**Survey of crystals of space group R32 with respect to minimum direct gaps**

For 11 crystals of space group R32, the minimum direct gaps were calculated with PBE using CP2K. The results are collected in the following table. The crystal structures used in these calculations had previously been relaxed with PBEsol. Mean atomic masses are included for reference. They follow from the formula and are not outputs of the calculations. The calculations give no indication of whether each of these crystals can be produced. Some of them have so far been described only in theory.

| crystal | minimum direct gap (eV) | mean atomic mass (u) |
|---|---|---|
| RbLiNb2O6 | 1.7 | 37.42 |
| SrY2TiO6 | 2.4 | 40.93 |
| SrHfAl2O6 | 3.9 | 41.61 |
| SrSc2SnO6 | 1.5 | 39.22 |
| LaYAl2O6 | 4.8 | 37.78 |
| Na2NbNO6 | 2.1 | 24.89 |
| HfAl2PbO6 | 3.1 | 53.56 |
| CaHfAl2O6 | 4.0 | 36.85 |
| CsLiNb2O6 | 1.5 | 42.17 |
| AlGaO3 | 4.2 | 28.94 |
| SrAl2SnO6 | 0.8 | 35.63 |

At the two ends of the range in minimum direct gap are SrAl2SnO6, with 0.8 eV, and LaYAl2O6, with 4.8 eV. In this table, the minimum direct gap shows no clear dependence on the mean atomic mass. Among the crystals in the table, 6 contain aluminium. Their mean minimum direct gap is 3.5 eV, while that of the rest is 1.8 eV.